### Crystals of three elements and their calculated formation energy and maximum zone-centre phonon frequency without LO shift

For this part of the work we calculated the formation energy and maximum zone-centre phonon frequency without LO shift of 7 crystals of three elements, using PET-OMat-S as implemented in UPET, and the results are collected in the table below.

```
crystal            formation energy (eV/atom)  max. phonon at Γ, no LO shift (cm⁻¹)
Co3PdB2 (Fmm2)                        -0.1072                                492.90
Hg6Te5S (Cm)                          -0.1398                                213.78
GaInP2 (R3m)                          -0.2930                                338.84
KGeI3 (R3m)                           -0.8790                                150.39
Ru2ReSi (Heusler)                      0.1733                                200.98
Cu2AuSn (P4/mmm)                      -0.0083                                169.35
ZnPbSe2 (I4/mcm)                      -0.4883                                209.26
```

The formation energy ranges from -0.8790 eV/atom for KGeI3 up to 0.1733 eV/atom for Ru2ReSi. As far as this table shows, the maximum zone-centre phonon frequency without LO shift and the formation energy vary independently of each other.